The ionisation energy, minimum direct gap and surface energy listed here for 6 films with (11-20) faces that contain bromine are calculated values (r2SCAN, VASP).

| crystal | crystal structure | film | ionisation energy (eV) | minimum direct gap (eV) | surface energy (J/m²) |
|---|---|---|---|---|---|
| Cs3BrCl2(11-20) | P-3m1 | 9.9 Å | 5.495 | 4.61 | 0.20 |
| KBrO3(11-20) | R3m | 17.8 Å | 6.646 | 4.35 | 0.20 |
| RbPb2AsBr2(11-20) | P-6m2 | 4.3 Å | 4.461 | 1.72 | 0.22 |
| Ca2BrN(11-20) | R-3m | 5.5 Å | 2.912 | 0.95 | 1.00 |
| KSn2AsBr2(11-20) | P-6m2 | 8.3 Å | 4.289 | 0.89 | 0.22 |
| Sn2SbBr(11-20) | P-6m2 | 4.3 Å | 4.722 | 0.56 | 0.25 |

A higher ionisation energy generally goes with a lower surface energy here, though not in every case. Not every pair fits. Although the ionisation energy of Sn2SbBr(11-20) is higher than that of KSn2AsBr2(11-20) (4.722 eV, 4.289 eV), its surface energy, 0.25 J/m², is higher than the 0.22 J/m² of KSn2AsBr2(11-20). The ionisation energy is highest for KBrO3(11-20) (6.646 eV) and lowest for Ca2BrN(11-20) (2.912 eV).